## Nitrogen-doped crystals: calculated substitution energy and distance to the site's neighbours

Here I report calculated substitution energy and distance to the site's neighbours for 7 nitrogen-doped crystals. All values come from PBEsol calculations carried out in VASP.

```
crystal,crystal structure,defect,substitution energy (eV),mean distance to neighbours (Å)
Ba2Ag2CS,P-6m2,"N-doped, cell of 24 atoms",-2.152,2.89
HfB2,P6/mmm,"N-doped, cell of 24 atoms",3.452,1.83
GeSn3O8,Pmmm,"N-doped, cell of 24 atoms",4.674,2.06
Ag2S,Cmcm,"N-doped, −2.4% biaxial strain in the (001) plane, cell of 24 atoms",2.847,2.13
ScAlCO,R-3m,"N-doped, cell of 32 atoms",-2.238,1.98
NaLuS2,R-3m,"N-doped, cell of 28 atoms",3.251,2.65
C,–,"N-doped, sheet, cell of 32 atoms",0.542,1.41
```

In terms of distance to the site's neighbours, N-doped Ba2Ag2CS (2.89 Å) and N-doped C (1.41 Å) mark the two ends of the set. I find no clear relation between the distance to the site's neighbours and the substitution energy in this set. Among the crystals, 3 contain sulfur. Their mean distance to the site's neighbours is 2.56 Å, compared with 1.82 Å for the others.